We calculated the extinction coefficient at 193 nm and refractive index at 193 nm of 16 crystals that contain oxygen with r2SCAN (shifted to the evGW0@r2SCAN gap) in VASP, and the results are listed below.

```
crystal           structure  extinction coefficient at 193 nm  refractive index at 193 nm
SrCaZr2O6            P4/mmm                             0.188                       2.659
BaO               NiAs type                             0.902                       2.356
PbZrO3     cubic perovskite                             1.675                       2.602
SrCaSn2O6            P4/mmm                             0.186                       2.120
Sr2ZrSnO6            P4/mmm                             0.142                       2.381
Ba2ZrHfO6            P4/mmm                             0.339                       2.672
SnPbO3     cubic perovskite                             1.609                       2.098
HfPbO3     cubic perovskite                             1.558                       2.681
YAlO3      cubic perovskite                             0.015                       2.499
W3MoO12                I4mm                             1.411                       1.184
Ba2HfTiO6            P4/mmm                             0.843                       1.941
PbTiO3     cubic perovskite                             1.374                       2.505
ZrGe2SnO6            P4/mmm                             1.378                       1.245
LaYAl2O6              P-3m1                             0.114                       2.352
LaAl2BiO6             P-3m1                             0.812                       2.482
LaScAl2O6             P-3m1                             0.039                       2.285
```

Knowing the extinction coefficient at 193 nm of a crystal here tells you little about its refractive index at 193 nm. Of all the crystals in the table, HfPbO3 has the highest refractive index at 193 nm at 2.681, while W3MoO12 has the lowest refractive index at 193 nm at 1.184.